Calculations with r2SCAN, performed in GPAW, provide the band gap, ionisation energy and electron affinity of the 19 films with (11-20) faces tabulated below. All calculations used structures that had previously been relaxed with PBE.

| crystal | crystal structure | film | band gap (eV) | ionisation energy (eV) | electron affinity (eV) |
|---|---|---|---|---|---|
| Li2ICl(11-20) | R-3m | 10.0 Å | 4.244 | 6.05 | 1.81 |
| Li3P(11-20) | P6_3/mmc | 10.6 Å | 1.302 | 4.31 | 3.01 |
| SiGe(11-20) | P-3m1 | 9.9 Å, H-capped | 1.355 | 4.74 | 3.38 |
| Si3Sn(11-20) | R3m | 8.1 Å, H-capped | 1.385 | 4.83 | 3.44 |
| SiGe3(11-20) | P3m1 | 12.0 Å, H-capped | 1.130 | 4.59 | 3.46 |
| CaCuP(11-20) | P6_3/mmc | 6.1 Å | 0.752 | 4.25 | 3.49 |
| GaAlAs2(11-20) | R3m | 4.1 Å | 2.065 | 5.72 | 3.65 |
| In2SbAs(11-20) | R3m | 4.5 Å | 1.516 | 5.19 | 3.67 |
| GaInP2(11-20) | P3m1 | 8.1 Å | 1.963 | 5.67 | 3.71 |
| GaAs(11-20) | wurtzite | 10.1 Å | 1.494 | 5.39 | 3.90 |
| LiGaAsI(11-20) | R3m | 10.4 Å | 1.319 | 5.22 | 3.90 |
| GaAlP2(11-20) | P3m1 | 9.7 Å | 1.976 | 5.90 | 3.92 |
| InBBiAs(11-20) | R3m | 4.1 Å | 0.965 | 4.93 | 3.97 |
| LiGaS2(11-20) | R3m | 9.0 Å | 2.236 | 6.23 | 3.99 |
| Ge(11-20) | R-3 | 12.5 Å, H-capped | 0.475 | 4.52 | 4.04 |
| B2PN(11-20) | R3m | 8.7 Å | 0.558 | 5.01 | 4.45 |
| AlGaAsN(11-20) | P3m1 | 7.2 Å | 0.752 | 5.25 | 4.50 |
| CdSiAs2(11-20) | – | 8 Å, As at the surface | 0.518 | 5.09 | 4.57 |
| GaInAsP(11-20) | R3m | 6.2 Å | 0.709 | 5.35 | 4.64 |

As a rule, though not without exceptions, a larger band gap is accompanied by a higher ionisation energy. Against this tendency, Li3P(11-20) has a larger band gap than CdSiAs2(11-20) (1.302 eV and 0.518 eV) but a lower ionisation energy (4.31 eV and 5.09 eV). SiGe(11-20) and GaInAsP(11-20) also depart from the tendency. The band gap of SiGe(11-20) is larger (1.355 eV compared with 0.709 eV), but its ionisation energy is lower, at 4.74 eV against 5.35 eV for GaInAsP(11-20). Of all crystals listed, LiGaS2(11-20) shows the highest ionisation energy (6.23 eV). At the other end of the range stands CaCuP(11-20), with 4.25 eV.